The density, band gap, density of states near the Fermi level and minimum optical phonon frequency shown in the table for 7 crystals that contain yttrium are not measured but computed, using LDA as implemented in SIESTA.

```
crystal            density (g/cm³)  band gap (eV)  DOS within 0.2 eV of the Fermi level (states/eV per atom)  min. optical phonon at Γ (cm⁻¹)
YSc2N3 (P-3m1)                 5.1           0.00                                                       0.03                            157.3
LiYCu4 (F-43m)                 7.0           0.00                                                       0.58                            136.2
YInCu2 (Heusler)               8.2           0.00                                                       0.32                            122.6
YGe (Cmcm)                     6.2           0.00                                                       0.50                            108.0
YInAg2 (Heusler)               8.8           0.00                                                       0.33                            101.2
YIn3 (Cu3Au type)              7.8           0.00                                                       0.43                             96.8
YInAu2 (Heusler)              12.5           0.00                                                       0.40                             83.5
```

Of all the crystals in the table, YSc2N3 has the highest minimum optical phonon frequency, at 157.3 cm⁻¹, whereas YInAu2 has the lowest minimum optical phonon frequency, at 83.5 cm⁻¹. A general trend links the two properties, in that a higher minimum optical phonon frequency usually comes with a lower density. LiYCu4 and YGe run against this tendency. LiYCu4 has the higher minimum optical phonon frequency (136.2 cm⁻¹ against 108.0 cm⁻¹), while its density of 7.0 g/cm³ is higher than the 6.2 g/cm³ of YGe. A clear group trend appears in YInCu2 122.6 cm⁻¹, YInAg2 101.2 cm⁻¹, YInAu2 83.5 cm⁻¹: as one element is exchanged for its heavier neighbour in the same group, the minimum optical phonon frequency drops at every step.

With LDA, volumes are usually slightly smaller than measured, and this leads to densities that are slightly too high.